The table lists density of states near the Fermi level, band gap and mean nearest-neighbour distance for 6 films with (100) faces that contain tellurium. All values were calculated with PBE in the unnamed code.

| crystal | crystal structure | film | DOS within 0.2 eV of the Fermi level (states/eV per atom) | band gap (eV) | mean nearest-neighbour distance (Å) |
|---|---|---|---|---|---|
| La2ScNbTe2(100) | – | 9 Å, Nb at the surface | 1.2 | 0.0 | 2.9238 |
| La2ScTaTe2(100) | – | 9 Å, Ta at the surface | 1.0 | 0.0 | 2.9183 |
| VTeO(100) | Cmmm | 9.6 Å | 0.6 | 0.0 | 2.1113 |
| LaScTe(100) | P4/nmm | 4.4 Å | 1.7 | 0.0 | 3.1270 |
| La2ScWTe2(100) | – | 9 Å, W at the surface | 0.7 | 0.0 | 2.8516 |
| Ni3Te2(100) | P2_1/m | 12.2 Å | 1.0 | 0.0 | 2.5274 |

The mean nearest-neighbour distance and the density of states near the Fermi level tend to rise together. Crystals with a larger mean nearest-neighbour distance mostly have a higher density of states near the Fermi level. Compare La2ScWTe2(100) with Ni3Te2(100). The mean nearest-neighbour distance of La2ScWTe2(100) is larger, at 2.8516 Å against 2.5274 Å. The density of states near the Fermi level of La2ScWTe2(100) is lower, at 0.7 states/eV per atom against 1.0 states/eV per atom. This breaks the trend.